Table of lattice parameter b and lattice parameter a for crystals of space group P2 that contain chlorine

The table lists the lattice parameter b and lattice parameter a of 17 crystals of space group P2 that contain chlorine, calculated with PBE+D3(BJ) in GPAW. The mean atomic mass given for each crystal follows from its formula alone.

| crystal | b (Å) | a (Å) | mean atomic mass (u) |
|---|---|---|---|
| YTaBr4Cl4 | 7.6605 | 6.366 | 73.13 |
| ZrBr2Cl2 | 7.6405 | 6.340 | 64.39 |
| ZrHfBr4Cl4 | 7.6397 | 6.338 | 73.11 |
| HfTiBr6Cl2 | 7.7065 | 6.239 | 77.67 |
| TaBiCl8 | 7.6159 | 6.229 | 67.35 |
| YTaCl8 | 7.3956 | 6.205 | 55.35 |
| TaAsCl8 | 7.3223 | 6.192 | 53.95 |
| ZrHfCl8 | 7.3715 | 6.192 | 55.33 |
| ZrSnCl8 | 7.3416 | 6.187 | 49.35 |
| HfSnCl8 | 7.3428 | 6.186 | 58.08 |
| ScTaCl8 | 7.2524 | 6.101 | 50.95 |
| HfTiCl8 | 7.2912 | 6.054 | 51.00 |
| ZrTiCl8 | 7.2831 | 6.053 | 42.27 |
| HfVCl8 | 7.1842 | 6.046 | 51.30 |
| TaInCl8 | 7.7859 | 5.900 | 57.94 |
| TaGaCl8 | 8.0409 | 5.704 | 53.43 |
| TaAlCl8 | 8.0877 | 5.671 | 49.15 |

There is a broad tendency for the mean atomic mass and the lattice parameter a to rise together, with some exceptions. The tendency does not hold for TaInCl8 and ZrSnCl8. Although TaInCl8 has a higher mean atomic mass (57.94 u, against 49.35 u for ZrSnCl8), its lattice parameter a of 5.900 Å is smaller than the 6.187 Å of ZrSnCl8. TaGaCl8 and ScTaCl8 also run against the trend: TaGaCl8 has the higher mean atomic mass (53.43 u against 50.95 u), yet its lattice parameter a of 5.704 Å is smaller than that of ScTaCl8 (6.101 Å). Moving one element down its group gives the series TaAlCl8 5.671 Å, TaGaCl8 5.704 Å, TaInCl8 5.900 Å. The lattice parameter a goes up at each step.